Listed here are 18 point defects in crystals that contain tantalum with their maximum shift of a host atom and density of states near the Fermi level. I obtained every value from r2SCAN calculations run in VASP 6.6.1.

| crystal | crystal structure | defect | max. shift of a host atom (Å) | DOS within 0.4 eV of the Fermi level (states/eV per atom) |
|---|---|---|---|---|
| Cs2TaBr6 | Fm-3m | Ta vacancy, cell of 35 atoms | 0.46 | 0.57 |
| Ta5Si3 | P6_3/mcm | Si vacancy, cell of 31 atoms | 0.28 | 0.56 |
| TaMoC2 | P-6m2 | H interstitial, cell of 37 atoms | 0.06 | 0.46 |
| TaW2N3 | R32 | N vacancy, cell of 23 atoms | 0.07 | 0.33 |
| TaGe2 | P6_222 | Ge vacancy, cell of 26 atoms | 0.23 | 0.30 |
| TaC | rock salt | C vacancy, cell of 31 atoms | 0.02 | 0.30 |
| ZrTa2C3 | P-3m1 | H interstitial, cell of 37 atoms | 0.11 | 0.26 |
| Ta2C | CdI2 type | B interstitial, cell of 28 atoms | 0.14 | 0.26 |
| Ta3Nb2C5 | C2/m | Ta vacancy (site 2 of 2), cell of 29 atoms | 0.15 | 0.26 |
| TaNb3N4 | Cm | N vacancy (next to 4 Nb and 2 Ta), cell of 23 atoms | 0.02 | 0.25 |
| TaNbAl12Mo2 | Pmmm | Al vacancy (site 3 of 6), cell of 31 atoms | 0.14 | 0.24 |
| Ba2LaTaCu2O8 | P4/mmm | Cu vacancy, cell of 27 atoms | 0.17 | 0.24 |
| Zr2TaC3 | P-3m1 | C vacancy (next to 3 Ta and 3 Zr), cell of 23 atoms | 0.10 | 0.24 |
| TaSiC2 | R3m | Ta vacancy, cell of 27 atoms | 0.10 | 0.24 |
| Hf3TaSi8 | C222 | Ta-on-Hf antisite (next to 4 Hf and 10 Si), cell of 24 atoms | 0.04 | 0.23 |
| TaWMo2C4 | P3m1 | Ta vacancy, cell of 31 atoms | 0.10 | 0.22 |
| TaWMo2Si8 | Pmmm | Ta-on-Si antisite (next to 4 Mo, 5 Si and 1 Ta), cell of 24 atoms | 0.05 | 0.21 |
| TaBiSN2 | P-6m2 | N vacancy (4-fold site), cell of 29 atoms | 0.29 | 0.20 |

Sorting by density of states near the Fermi level does not bring the maximum shift of a host atom into any clear order. With density of states near the Fermi level values of 0.57 states/eV per atom and 0.56 states/eV per atom, the Ta vacancy in Cs2TaBr6 and the Si vacancy in Ta5Si3 are almost equal in this respect, yet their maximum shift of a host atom differs clearly: 0.46 Å against 0.28 Å.